Computed formation energy, net spin moment per atom and mean nearest-neighbour distance: crystals of three elements

Using VASP 6.6.1 with AM05, we computed formation energy, net spin moment per atom and mean nearest-neighbour distance for 17 crystals of three elements. The values follow.

```
crystal       structure  formation energy (eV/atom)  net moment per atom (μB)  mean nearest-neighbour distance (Å)
VNiSi      half-Heusler                     -0.3562                      0.29                               2.3448
CoPdGe           P4/nmm                     -0.3649                      0.14                               2.3714
NiRuGe           P4/nmm                     -0.1407                      0.16                               2.3971
GaFe2Co           F-43m                     -0.1868                      1.24                               2.4379
TiCoGe            P-62m                     -0.6722                      0.00                               2.4384
FeCoNi2            R-3m                      0.0107                      1.34                               2.4533
Fe2Ni5Pt         P4/mmm                     -0.1081                      1.17                               2.4759
Mn2Ni5Pt         P4/mmm                     -0.1310                      1.15                               2.4892
FeNiSb     half-Heusler                      0.0392                      1.13                               2.4918
VPt4Ge            P-6m2                     -0.3066                      0.16                               2.5443
MnPdGe            P-62m                     -0.3099                      1.11                               2.5453
Fe2CoSn           F-43m                     -0.0149                      1.31                               2.5466
FeCo2Sn3           Cmmm                     -0.1159                      0.26                               2.5909
Fe2CoPb           F-43m                      0.3601                      1.41                               2.5969
Ti3Mn3Sn2         P-6m2                     -0.0948                      0.51                               2.6498
Ta3Mn3Sn2         P-6m2                      0.1192                      0.62                               2.6906
Zr3Mn3Sn2         P-6m2                     -0.0043                      1.17                               2.9407
```

Values of net spin moment per atom run from 0.00 μB (TiCoGe) up to 1.41 μB (Fe2CoPb). Broadly, a crystal with a higher formation energy also has a larger net spin moment per atom. One case against the tendency is Ta3Mn3Sn2 versus GaFe2Co: formation energy 0.1192 eV/atom against -0.1868 eV/atom, but net spin moment per atom 0.62 μB against 1.24 μB, so the net spin moment per atom of Ta3Mn3Sn2 is smaller. Mean net spin moment per atom: 0.31 μB for the 5 crystals that contain germanium, 0.97 μB for the others. With almost equal formation energies of -0.3066 eV/atom and -0.3099 eV/atom, VPt4Ge and MnPdGe still differ clearly in net spin moment per atom: 0.16 μB against 1.11 μB.